The table lists the surface energy, work function and density of states near the Fermi level of 17 films with (001) faces, calculated with r2SCAN in GPAW 26.7.0.

```
crystal        crystal structure    film  surface energy (J/m²)  work function (eV)  DOS within 0.2 eV of the Fermi level (states/eV per atom)
ZrN(001)               rock salt   6.8 Å                    1.6               2.069                                                      0.321
YS(001)                rock salt  16.4 Å                    0.7               2.234                                                      0.395
Zr2N(001)                 rutile   8.2 Å                    2.3               3.017                                                      0.820
YSb(001)               rock salt   9.2 Å                    0.6               3.844                                                      0.087
CrMoSi2(001)                P2_1  14.1 Å                    2.3               3.984                                                      0.760
YAs(001)               rock salt  17.2 Å                    0.7               4.005                                                      0.049
LuBi(001)              rock salt  18.4 Å                    0.5               4.033                                                      0.082
Ta2NbSi6(001)               C222   6.6 Å                    2.5               4.198                                                      0.743
Al(001)                      fcc  12.0 Å                    1.0               4.311                                                      0.394
TaW3Si8(001)                C2/m  11.9 Å                    2.4               4.356                                                      0.374
Ta3Si5Ge(001)                 C2  13.2 Å                    2.5               4.358                                                      0.511
TiNbSi4(001)                C2/m   7.2 Å                    1.6               4.408                                                      0.446
TaNi3(001)                  Pmmn   9.0 Å                    2.8               4.440                                                      0.575
WP(001)                     Pnma  12.5 Å                    2.3               4.886                                                      0.487
RhRu(001)                   C2/m  16.5 Å                    2.7               4.972                                                      1.222
RuAs(001)                   Pnma  12.7 Å                    1.5               4.998                                                      0.683
Rh(001)                      fcc  17.0 Å                    2.5               5.089                                                      1.359
```

Crystals with a higher density of states near the Fermi level generally had a higher surface energy, although the trend was not strict. An exception was RuAs(001), whose density of states near the Fermi level of 0.683 states/eV per atom exceeded the 0.374 states/eV per atom of TaW3Si8(001), while its surface energy of 1.5 J/m² was lower than the 2.4 J/m² of TaW3Si8(001).